# Calculated band gaps for crystals that contain chlorine

This entry gives band gaps for 17 crystals that contain chlorine. The values come from LDA calculations in ABINIT. Structures were relaxed with r2SCAN before these calculations. Mean atomic mass comes from the formula alone, not from the calculations.

| crystal | band gap (eV) | mean atomic mass (u) |
|---|---|---|
| Cs2Pb2Br3Cl3 (Pmm2) | 1.7 | 102.63 |
| Ba2TlPCl2 (P-6m2) | 0.5 | 96.82 |
| Cs2SnPbBr2Cl4 (I4/mmm) | 1.0 | 89.33 |
| CsPbCl3 (cubic perovskite) | 1.9 | 89.29 |
| Cs2Ba2Br3Cl3 (Pmm2) | 3.9 | 88.65 |
| HfCl2 (fluorite) | 0.0 | 83.13 |
| Cs2BaSnBr2Cl4 (I4/mmm) | 3.1 | 82.35 |
| Tl2SnCl6 (Fm-3m) | 2.2 | 82.24 |
| TaClO2 (P4/mmm) | 1.1 | 62.10 |
| Rb2InCuCl6 (Fm-3m) | 0.0 | 56.20 |
| Rb2SnCl6 (Fm-3m) | 2.3 | 55.82 |
| RbKInCuCl6 (F-43m) | 0.0 | 51.56 |
| CuCl (wurtzite) | 0.5 | 49.50 |
| K2InCuCl6 (Fm-3m) | 0.0 | 46.93 |
| RbClO3 (R3m) | 5.1 | 33.78 |
| K2BrClO6 (R3m) | 4.2 | 28.95 |
| KClO3 (R3m) | 4.9 | 24.51 |

Crystals that contain oxygen number 4. On average their band gap is 3.8 eV. For the remaining crystals it is 1.3 eV. In this table, band gap and mean atomic mass show no clear relation.